## Elastic constant C13, elastic constant C12 and transverse speed of sound of crystals of space group I-4m2 from calculation

Collected here are the elastic constant C13, elastic constant C12 and transverse speed of sound of 14 crystals of space group I-4m2. None of the values is taken from experiment, since each was obtained in a PBEsol calculation with VASP.

```
crystal     C13 (GPa)  C12 (GPa)  transverse speed of sound (km/s)
Ti2SiGeO8      170.57     119.71                              4.53
Hf2SiGeO8      148.75      81.16                              3.71
TaSi2C3        159.52      77.01                              3.52
Zr2SiGeO8      145.64      76.14                              4.29
LuNbSi2O8      139.90      67.11                              4.21
YTaSiGeO8      129.73      63.94                              3.80
In2CuSbS2       50.20      35.97                              1.93
Be2Cd3TeS4      56.53      34.92                              1.98
Ga2CuPSe2       59.84      34.76                              2.64
AlB2SbP2        69.90      33.88                              4.43
Cd2HgSe3        46.37      32.77                              1.52
MgHg4Se5        44.94      32.31                              1.41
Mg2Cd3Se5       44.41      31.89                              1.78
Mg3Te2Se        34.99      24.95                              1.85
```

The calculated transverse speed of sound reaches its largest value for Ti2SiGeO8, namely 4.53 km/s, and its smallest for MgHg4Se5, namely 1.41 km/s. A general tendency emerges from the data, in that a higher elastic constant C13 is usually found in crystals with a higher transverse speed of sound.

An exception to the trend appears when AlB2SbP2 is compared with TaSi2C3. The transverse speed of sound of AlB2SbP2, 4.43 km/s, is higher than that of TaSi2C3, 3.52 km/s, and still its elastic constant C13 is lower, 69.90 GPa against 159.52 GPa. Averaged over the 6 crystals that contain silicon, the transverse speed of sound comes to 4.01 km/s, compared with 2.19 km/s for the others. Along the series Ti2SiGeO8 4.53 km/s, Zr2SiGeO8 4.29 km/s, Hf2SiGeO8 3.71 km/s, in which a single element is replaced by the next heavier member of its group, the transverse speed of sound falls at every step.